## Results for films that contain sulfur: surface energy and mean nearest-neighbour distance

The table below lists 11 films that contain sulfur with their surface energy and mean nearest-neighbour distance. All values were calculated with PET-MAD-S 1.6 in UPET.

\begin{tabular}{lrrrr}
\hline
crystal & crystal structure & film & surface energy (J/m²) & mean nearest-neighbour distance (Å) \\
\hline
CdPbS2(11-20) & R-3m & 8.0 Å & 0.37 & 2.5824 \\
Cd3Hg3TeSe2S3(10-10) & P31m & 12.8 Å & 0.24 & 2.5556 \\
GaCuS2(110) & I-42d & 3.8 Å & 0.45 & 2.2096 \\
MgCdS2(11-20) & P3m1 & 6.2 Å & 0.56 & 2.4189 \\
HgS(10-10) & wurtzite & 14.7 Å & 0.21 & 2.5135 \\
CuAsS(100) & Pnma & 11.3 Å & 0.43 & 2.2523 \\
Al2CS(11-20) & R3m & 5.2 Å & 1.41 & 1.9856 \\
CdS(10-10) & P6\_3mc & 7.3 Å & 0.47 & 2.4468 \\
Pb4Te2SeS(010) & C2/m & 8.8 Å & 0.26 & 2.8659 \\
ReMoTe2S2(110) & Imm2 & 5.1 Å & 0.60 & 2.4508 \\
SnS2(001) & Fd-3m & 13.2 Å & 0.42 & 2.5344 \\
\hline
\end{tabular}

On the whole, a higher surface energy tends to come with a smaller mean nearest-neighbour distance. CdPbS2(11-20) and HgS(10-10) go against this tendency. With a surface energy of 0.37 J/m², CdPbS2(11-20) is above HgS(10-10) (0.21 J/m²), while the mean nearest-neighbour distance of CdPbS2(11-20), 2.5824 Å, is larger than that of HgS(10-10), 2.5135 Å.

ReMoTe2S2(110) and GaCuS2(110) form a further exception: ReMoTe2S2(110) has the higher surface energy of the two (0.60 J/m² against 0.45 J/m²), but its mean nearest-neighbour distance is larger than that of GaCuS2(110) (2.4508 Å against 2.2096 Å). Of all crystals here, Al2CS(11-20) comes out with the smallest mean nearest-neighbour distance, 1.9856 Å. At the other end is Pb4Te2SeS(010), with 2.8659 Å.